**Band gap, ionisation energy and electron affinity of films that contain indium**

None of the values below were measured. The band gap, ionisation energy and electron affinity of these 14 films that contain indium were calculated with HSE06 in VASP 6.6.1. The structures themselves come from an earlier relaxation with r2SCAN.

```json
[
  {"crystal": "InCdSbS(11-20)", "crystal structure": "R3m", "film": "11.0 Å", "band gap (eV)": 1.5, "ionisation energy (eV)": 5.3, "electron affinity (eV)": 3.8},
  {"crystal": "Al2GaInSb4(010)", "crystal structure": "Cm", "film": "11.0 Å", "band gap (eV)": 1.2, "ionisation energy (eV)": 5.1, "electron affinity (eV)": 4.0},
  {"crystal": "InAs(110)", "crystal structure": "zinc blende", "film": "6.4 Å", "band gap (eV)": 1.1, "ionisation energy (eV)": 5.3, "electron affinity (eV)": 4.2},
  {"crystal": "Ga3In2As5(010)", "crystal structure": "Cm", "film": "4.1 Å", "band gap (eV)": 2.3, "ionisation energy (eV)": 5.6, "electron affinity (eV)": 3.3},
  {"crystal": "In2SbAs(11-20)", "crystal structure": "P3m1", "film": "4.4 Å", "band gap (eV)": 2.2, "ionisation energy (eV)": 5.5, "electron affinity (eV)": 3.4},
  {"crystal": "GaInAs2(11-20)", "crystal structure": "R3m", "film": "8.3 Å", "band gap (eV)": 1.7, "ionisation energy (eV)": 5.3, "electron affinity (eV)": 3.6},
  {"crystal": "TaInO4(010)", "crystal structure": "P2/c", "film": "11.6 Å", "band gap (eV)": 4.8, "ionisation energy (eV)": 8.1, "electron affinity (eV)": 3.3},
  {"crystal": "In2AsN(100)", "crystal structure": "Pmn2_1", "film": "5.8 Å", "band gap (eV)": 1.4, "ionisation energy (eV)": 5.6, "electron affinity (eV)": 4.3},
  {"crystal": "In3As2P(100)", "crystal structure": "Imm2", "film": "4.3 Å", "band gap (eV)": 2.3, "ionisation energy (eV)": 5.6, "electron affinity (eV)": 3.3},
  {"crystal": "Ga3In2Sb5(100)", "crystal structure": "Imm2", "film": "8.9 Å", "band gap (eV)": 1.2, "ionisation energy (eV)": 5.0, "electron affinity (eV)": 3.7},
  {"crystal": "In3Sb2As(010)", "crystal structure": "Imm2", "film": "20.3 Å", "band gap (eV)": 0.7, "ionisation energy (eV)": 4.9, "electron affinity (eV)": 4.2},
  {"crystal": "AlGa3InP5(11-20)", "crystal structure": "R3m", "film": "7.8 Å", "band gap (eV)": 2.0, "ionisation energy (eV)": 5.8, "electron affinity (eV)": 3.8},
  {"crystal": "GaIn2Sb2As(11-20)", "crystal structure": "P3m1", "film": "4.4 Å", "band gap (eV)": 1.8, "ionisation energy (eV)": 5.3, "electron affinity (eV)": 3.5},
  {"crystal": "ScInO3(11-20)", "crystal structure": "P3m1", "film": "6.7 Å", "band gap (eV)": 3.3, "ionisation energy (eV)": 6.1, "electron affinity (eV)": 2.8}
]
```

Looking at electron affinity alone, In2AsN(100) leads with 4.3 eV, and ScInO3(11-20) trails with 2.8 eV. By and large, the larger the band gap, the smaller the electron affinity. Not every pair fits. With a band gap of 2.0 eV, AlGa3InP5(11-20) is ahead of GaInAs2(11-20) at 1.7 eV, but its electron affinity of 3.8 eV is larger than the 3.6 eV of GaInAs2(11-20).